This table contains calculated values of effective hole mass, shear modulus and effective electron mass for 7 crystals that contain titanium. The calculations used PBEsol and were carried out in VASP 6.6.1.

| crystal | structure | hole mass (mₑ) | shear modulus (GPa) | electron mass (mₑ) |
|---|---|---|---|---|
| TiSi3C4 | P-4m2 | 0.7 | 94.66 | 0.37 |
| Ba2TiPbO6 | Amm2 | 1.2 | 66.05 | 0.57 |
| Ca2ZrTiO6 | P4/mmm | 1.4 | 96.46 | 0.58 |
| Ti4Ni4Si3Ge | P-43m | 1.1 | 97.88 | 0.85 |
| TiSiS4 | I4_1/amd | 1.0 | 46.01 | 1.29 |
| Ti2NiPtGe2 | R3m | 1.0 | 73.41 | 2.35 |
| Mg4TiN4 | P-43m | 1.2 | 79.30 | 2.60 |

Of all entries, Ti4Ni4Si3Ge has the highest shear modulus, 97.88 GPa, and TiSiS4 the lowest, 46.01 GPa. In this set of crystals, shear modulus shows no clear dependence on effective hole mass.